Computed Poisson's ratio, lattice parameter a and transverse speed of sound for crystals of space group Pnnm

Here are 6 crystals of space group Pnnm. We calculated their Poisson's ratio, lattice parameter a and transverse speed of sound with LDA, using SIESTA. The mean atomic mass is here for reference. It's fixed by the formula, not computed.

```
crystal  Poisson's ratio  a (Å)  mean atomic mass (u)  transverse speed of sound (km/s)
RuAs2             0.2228   5.44                 83.64                               3.8
LiAuS2            0.3737   6.06                 67.01                               1.5
RuSb2             0.2342   5.97                114.86                               3.1
MgCl2             0.2855   5.60                 31.74                               3.0
InS               0.2851   4.19                 73.44                               2.0
RuP2              0.2114   5.09                 54.34                               4.8
```

For the transverse speed of sound, the two ends are RuP2 at 4.8 km/s and LiAuS2 at 1.5 km/s. The Poisson's ratio and the transverse speed of sound mostly pull in opposite directions. The crystals with the higher Poisson's ratio tend to have the lower transverse speed of sound.

But look at MgCl2 and InS. MgCl2 has the higher Poisson's ratio, 0.2855 against 0.2851. Yet its transverse speed of sound is higher: 3.0 km/s against 2.0 km/s. Follow one element down its group: RuP2 4.8 km/s, RuAs2 3.8 km/s, RuSb2 3.1 km/s. The transverse speed of sound decreases at every step.